Calculated transverse speed of sound, density of states near the Fermi level and Poisson's ratio (method PBE+D3(BJ), code CP2K 2026.2) are tabulated for 6 elemental crystals.

```
crystal  structure  transverse speed of sound (km/s)  DOS within 0.2 eV of the Fermi level (states/eV per atom)  Poisson's ratio
Ge         diamond                               3.0                                                       0.02             0.20
Sn         diamond                               2.0                                                       0.06             0.26
Al             fcc                               3.5                                                       0.40             0.32
Sb             bcc                               1.8                                                       0.60             0.33
Ag             fcc                               1.9                                                       0.26             0.35
Sn          I4/mmm                               1.3                                                       0.55             0.40
```

Of all entries, the transverse speed of sound is highest for Al, at 3.5 km/s, and lowest for Sn (I4/mmm), at 1.3 km/s. Poisson's ratio and transverse speed of sound mostly move in opposite directions in this set. Al and Ge do not follow this: Al has the higher Poisson's ratio (0.32 against 0.20), but its transverse speed of sound is higher (3.5 km/s against 3.0 km/s).